# Elastic constant C12 and elastic constant C33 of crystals that contain palladium

What follows is a table of 9 crystals that contain palladium together with their elastic constant C12 and elastic constant C33, each value calculated with PET-OMAD-S in UPET.

| crystal | structure | C12 (GPa) | C33 (GPa) |
|---|---|---|---|
| NaPdPSe4 | I4/mcm | 10.7 | 109.12 |
| Y2InPdGe4 | P4/mmm | 80.5 | 141.61 |
| AuPdSnSb | P3m1 | 85.4 | 170.01 |
| Pd2PtBi3 | R-3c | 89.0 | 153.15 |
| LiPd | WC type | 90.4 | 145.66 |
| Cd3Pd2 | P-3m1 | 96.9 | 198.95 |
| PdSb | NiAs type | 102.2 | 164.92 |
| PdWGe | P-62m | 169.7 | 306.92 |
| Ti3Pd5 | P4/mmm | 192.6 | 257.08 |

Of the crystals in the table, Ti3Pd5 has the highest elastic constant C12, at 192.6 GPa, and NaPdPSe4 the lowest elastic constant C12, at 10.7 GPa. In general, a higher elastic constant C12 goes along with a higher elastic constant C33 in these crystals, with some exceptions. Not every pair fits the tendency. The elastic constant C12 of LiPd (90.4 GPa) is higher than that of AuPdSnSb (85.4 GPa), but the elastic constant C33 of LiPd, 145.66 GPa, is lower than the 170.01 GPa found for AuPdSnSb.